Calculations with PBE in VASP 6.6.1 gave the net spin moments per atom outside the frozen 4f shells shown here for 14 crystals that contain boron. Mean atomic mass: obtained from the formula, not computed.

```json
[
  {"crystal": "TbCrB4 (Pbam)", "net moment per atom, without frozen 4f (μB)": 0.00, "mean atomic mass (u)": 42},
  {"crystal": "TbMnB4 (Pbam)", "net moment per atom, without frozen 4f (μB)": 0.15, "mean atomic mass (u)": 43},
  {"crystal": "HoNiB4 (I4/mmm)", "net moment per atom, without frozen 4f (μB)": 0.00, "mean atomic mass (u)": 44},
  {"crystal": "DyMn12B6 (R-3m)", "net moment per atom, without frozen 4f (μB)": 0.60, "mean atomic mass (u)": 47},
  {"crystal": "ErMnBC (P4_1)", "net moment per atom, without frozen 4f (μB)": 0.39, "mean atomic mass (u)": 61},
  {"crystal": "Er2Ni17B3 (R-3m)", "net moment per atom, without frozen 4f (μB)": 0.02, "mean atomic mass (u)": 62},
  {"crystal": "TmNi2SiB (Cmcm)", "net moment per atom, without frozen 4f (μB)": 0.00, "mean atomic mass (u)": 65},
  {"crystal": "LaDyNi8B2 (P6/mmm)", "net moment per atom, without frozen 4f (μB)": 0.00, "mean atomic mass (u)": 66},
  {"crystal": "NdHo2Mn13B2 (C222)", "net moment per atom, without frozen 4f (μB)": 0.18, "mean atomic mass (u)": 67},
  {"crystal": "TbNi4B (P6/mmm)", "net moment per atom, without frozen 4f (μB)": 0.00, "mean atomic mass (u)": 67},
  {"crystal": "Dy4Fe13B4 (Cmmm)", "net moment per atom, without frozen 4f (μB)": 1.20, "mean atomic mass (u)": 68},
  {"crystal": "TmNi4B (P6/mmm)", "net moment per atom, without frozen 4f (μB)": 0.00, "mean atomic mass (u)": 69},
  {"crystal": "Tb5Mn15B4 (P4/mmm)", "net moment per atom, without frozen 4f (μB)": 1.57, "mean atomic mass (u)": 69},
  {"crystal": "Dy4HoV2B6 (R-3m)", "net moment per atom, without frozen 4f (μB)": 0.06, "mean atomic mass (u)": 76}
]
```

TbNi4B and Dy4Fe13B4 have nearly the same mean atomic mass (67 u and 68 u), but their net spin moment per atom outside the frozen 4f shells differs clearly: 0.00 μB and 1.20 μB. The data give no consistent trend of net spin moment per atom outside the frozen 4f shells with mean atomic mass. Averaged over the 6 crystals that contain nickel, the net spin moment per atom outside the frozen 4f shells is 0.00 μB. Over the others it is 0.52 μB. Some of these crystals exist only on paper, and calculations of this kind do not show which of them can be made.